Computed volume per atom, formation energy and minimum direct gap across crystals that contain calcium

Listed below are the volume per atom, formation energy and minimum direct gap of 13 crystals that contain calcium. The numbers come from calculations with MS2 as the method and VASP 6.6.1 as the code.

```
crystal	volume per atom (Å³)	formation energy (eV/atom)	minimum direct gap (eV)
CaGeSn2O6 (P4/mmm)	12.940	-1.75	2.7
CaMg2N2 (P-3m1)	13.025	-0.88	2.4
CaSn2PbO6 (P4/mmm)	13.217	-1.95	3.1
SrCaSn2O6 (P4/mmm)	13.245	-2.38	2.9
CaZr2PbO6 (I-42m)	13.511	-3.03	3.4
SrCaZr2O6 (I-42m)	13.519	-3.46	4.1
BaCaSn2O6 (P4/mmm)	13.545	-2.40	2.5
SrCaHf2O6 (P4/mmm)	13.622	-3.47	4.3
BaCaZr2O6 (I-42m)	13.912	-3.46	4.0
CaCN2 (R-3m)	14.509	-0.90	4.6
CaSe (rock salt)	26.284	-2.14	3.5
CaP2C (R-3m)	27.076	-0.03	1.1
CaAs2C (R-3m)	30.207	0.27	0.9
```

In the minimum direct gap column, the top value is found for CaCN2 and the bottom value for CaAs2C, 4.6 eV and 0.9 eV respectively. The formation energy and the minimum direct gap move mostly in opposite directions: a higher formation energy usually goes with a smaller minimum direct gap. CaCN2 and CaZr2PbO6 go against this tendency: CaCN2 has the higher formation energy (−0.90 eV/atom against −3.03 eV/atom), yet its minimum direct gap is larger, 4.6 eV against 3.4 eV.